# Gap between filled and empty levels and maximum atomic spin moment of point defects in crystals that contain chlorine

The values below are calculated, not measured. They give the gap between filled and empty levels and maximum atomic spin moment of 15 point defects in crystals that contain chlorine, from PBE runs in SIESTA. We did not relax the structures again. They had been relaxed with PBEsol before.

```
crystal	crystal structure	defect	gap between filled and empty levels (eV)	max. spin moment of an atom (μB)
Na2MnCl4	Pbam	Cl vacancy (4-fold site), cell of 27 atoms	0.000	4.558
CrH12IN4Cl2	C2/m	Se-doped, cell of 40 atoms	0.187	2.783
LiAgCl2	R-3m	Co-doped, cell of 28 atoms	0.049	1.937
CaCl2	Pnnm	6.25% S	0.901	0.900
KZn2BCl2O3	R32	S-doped, cell of 36 atoms	0.000	0.827
LiCl	rock salt	Pt-doped, cell of 32 atoms	0.675	0.645
K2PtCl6	Fm-3m	Pt vacancy, cell of 35 atoms	0.000	0.558
BaCSNCl	P2_1/m	12.5% As	0.821	0.487
CsCl	CsCl type	Cl interstitial, cell of 33 atoms	0.665	0.422
Ag5PS4Cl2	Amm2	Br-doped, cell of 36 atoms	0.202	0.291
BaPCl	Cc	12.5% S, −3% biaxial strain in the (001) plane	0.180	0.262
Ba2CuClO2	R-3m	Zn-doped, cell of 24 atoms	0.000	0.252
BaClF	P4/nmm	Cl vacancy, cell of 23 atoms	0.220	0.156
Cs2NaCl3	P-3m1	Na vacancy, cell of 23 atoms	0.000	0.132
NaCl	rock salt	Cl vacancy, cell of 31 atoms	0.299	0.123
```

The Cl vacancy in Na2MnCl4 has the largest maximum atomic spin moment in the table, 4.558 μB. The Cl vacancy in NaCl has the smallest, 0.123 μB. The gap between filled and empty levels does not follow the maximum atomic spin moment in any clear way here.